For 8 crystals that contain barium, the band gap, elastic constant C11, elastic constant C44 and Poisson's ratio were calculated with PBEsol using the unnamed code. The results are given in the table below.

```
crystal     structure  band gap (eV)  C11 (GPa)  C44 (GPa)  Poisson's ratio
BaNiIr2           R3m            0.0     310.77       10.7           0.3292
BaCaAlRuO6      F-43m            0.0     292.15      111.8           0.2584
BaMgAgGe2       I-4m2            0.0     105.81       50.0           0.2221
BaLi5          P6/mmm            0.0      18.81        4.7           0.3335
Ba3ZnO          Pm-3m            0.0      49.50       16.0           0.3134
Ba2InSbO6      P4/mmm            0.0     268.72       68.0           0.2534
Ba2LiReO6       Fm-3m            2.0     137.04       66.7           0.2795
Ba2SiGeN4         I-4            2.4     245.00       60.8           0.3216
```

The Poisson's ratio tended to be lower where the elastic constant C44 was higher, with some exceptions. An exception was BaCaAlRuO6, whose elastic constant C44 of 111.8 GPa exceeded the 50.0 GPa of BaMgAgGe2, while its Poisson's ratio of 0.2584 was higher than the 0.2221 of BaMgAgGe2. Among these crystals, the Poisson's ratio reached its maximum of 0.3335 for BaLi5 and its minimum of 0.2221 for BaMgAgGe2.

These calculations did not establish whether every crystal listed can be synthesised. Some are known only as hypothetical structures.